# Computed volume per atom and density for crystals that contain germanium

We calculated the volume per atom and density of 6 crystals that contain germanium with PBE, using CP2K, and the results are given below. The mean atomic mass followed directly from the chemical formula.

| crystal | structure | volume per atom (Å³) | mean atomic mass (u) | density (g/cm³) |
|---|---|---|---|---|
| HfSiGe3SnAs8 | Pm | 27.1 | 82 | 5.002 |
| Ni3PtSi2Ge2 | Pm | 13.9 | 72 | 8.568 |
| Si4GeSn3 | R3m | 26.5 | 68 | 4.236 |
| CoRuSiGe | P4mm | 13.2 | 65 | 8.180 |
| Ge3C | P-4m2 | 17.8 | 57 | 5.375 |
| Mg2AgGe | F-43m | 19.7 | 57 | 4.833 |

- Where the volume per atom was larger, the density was usually lower.
- This did not hold for HfSiGe3SnAs8 and Si4GeSn3. HfSiGe3SnAs8 had a larger volume per atom (27.1 Å³, against 26.5 Å³ for Si4GeSn3), and yet its density was higher: 5.002 g/cm³ against 4.236 g/cm³.
- HfSiGe3SnAs8 was denser than Si4GeSn3 although it had the larger volume per atom, because its atoms were heavier on average (82 u against 68 u).
- Of all entries, the volume per atom was largest for HfSiGe3SnAs8 (27.1 Å³) and smallest for CoRuSiGe (13.2 Å³).

Some of these crystals exist only on paper, and the calculations did not show whether all of them can be made.